Crystals of space group I-42d: calculated longitudinal speed of sound, linear thermal expansion coefficient at 300 K and Grüneisen parameter

Here we gather the calculated longitudinal speed of sound, linear thermal expansion coefficient at 300 K and Grüneisen parameter of 9 crystals of space group I-42d. Every value was obtained with PBEsol using VASP.

| crystal | longitudinal speed of sound (km/s) | linear thermal expansion at 300 K (×10⁻⁶/K) | Grüneisen parameter at 300 K |
|---|---|---|---|
| LiPN2 | 9.6 | 6.9 | 1.11 |
| InCuTe2 | 3.6 | 7.7 | 0.87 |
| BeSnAs2 | 4.9 | 5.3 | 0.65 |
| BeSnSb2 | 4.1 | 5.5 | 0.64 |
| LiAlTe2 | 3.4 | 8.9 | 0.62 |
| LiGaTe2 | 3.1 | 9.3 | 0.62 |
| BeSnP2 | 6.0 | 4.5 | 0.60 |
| GeS2 | 3.5 | 13.2 | 0.48 |
| MgSnAs2 | 4.3 | 3.3 | 0.36 |

Of all the crystals in the table, LiPN2 has the highest longitudinal speed of sound, at 9.6 km/s, whereas LiGaTe2 has the lowest longitudinal speed of sound, at 3.1 km/s. A general trend links the two properties, in that a higher longitudinal speed of sound usually comes with a smaller linear thermal expansion coefficient at 300 K. A counterexample is provided by LiPN2, whose longitudinal speed of sound of 9.6 km/s is higher than the 4.3 km/s of MgSnAs2, while its linear thermal expansion coefficient at 300 K (6.9 ×10⁻⁶/K) is nevertheless larger than the 3.3 ×10⁻⁶/K of MgSnAs2.